## Maximum atomic spin moment, density and mean nearest-neighbour distance for a set of crystals that contain cobalt

We calculate the maximum atomic spin moment, density and mean nearest-neighbour distance of 14 crystals that contain cobalt. We use optB86b-vdW and run the calculations in VASP 6.6.1. The table below shows the results.

```
crystal             max. spin moment of an atom (μB)  density (g/cm³)  mean nearest-neighbour distance (Å)
CoPt (WC type)                                  1.88            15.79                               2.6278
CoNiPdPt (Pmmm)                                 1.87            13.34                               2.6148
Mn2CoPt (P4/mmm)                                1.55            12.73                               2.5457
MnCo5Pt2 (I4/mmm)                               2.88            12.66                               2.5721
CoRu2 (Fmmm)                                    1.59            11.02                               2.5283
InCoAgPd (P3m1)                                 1.37            10.02                               2.6877
Fe3CoNi5Pd3 (Pmm2)                              2.98             9.66                               2.5227
Co2Ni (P4/nmm)                                  1.65             9.24                               2.4582
FeCoNi2 (Pmm2)                                  2.57             8.92                               2.4585
ZnCo (WC type)                                  1.31             8.67                               2.5448
Mn3GaCo3Ge (P4mm)                               2.27             8.61                               2.4501
Cr2GaCo (Heusler)                               2.08             7.82                               2.5223
Co2SiGe (P2_1/m)                                0.30             7.35                               2.2951
KCoF3 (P4/mmm)                                  2.64             3.88                               2.1866
```

Crystals with a higher density mostly have a larger mean nearest-neighbour distance as well. An exception is Mn2CoPt against InCoAgPd. Its density is higher (12.73 g/cm³ against 10.02 g/cm³), yet its mean nearest-neighbour distance is smaller (2.5457 Å against 2.6877 Å). Fe3CoNi5Pd3 and ZnCo give one more counterexample. Here Fe3CoNi5Pd3 has the higher density: 9.66 g/cm³ versus 8.67 g/cm³. But the mean nearest-neighbour distance of Fe3CoNi5Pd3 is 2.5227 Å, and that value is smaller than the 2.5448 Å of ZnCo. The mean density is 13.63 g/cm³ for the 4 crystals that contain platinum and 8.52 g/cm³ for all others.